Computed densities of states near the Fermi level for a set of crystals that contain tellurium

We calculate the densities of states near the Fermi level of 8 crystals that contain tellurium with r2SCAN, using the unnamed code, and collect the results in the table below. The structures come from an earlier relaxation with r2SCAN+D3(BJ), not with the method used here. The mean atomic mass is not a result of the calculations. It follows directly from the formula.

| crystal | structure | DOS within 0.2 eV of the Fermi level (states/eV per atom) | mean atomic mass (u) |
|---|---|---|---|
| SiTe2 | CdI2 type | 0.4 | 94 |
| CuTe | Pmmn | 0.4 | 96 |
| ZrHfTe2Se2 | P2/m | 0.1 | 114 |
| InBiTe2S | R3m | 0.2 | 122 |
| In2Te3 | R-3m | 0.2 | 122 |
| Sb2Te | P-3m1 | 0.1 | 124 |
| HfTiTe6 | Pm | 0.3 | 124 |
| TaPtTe4 | P2/m | 0.6 | 148 |

In this table the density of states near the Fermi level does not follow the mean atomic mass in any clear way.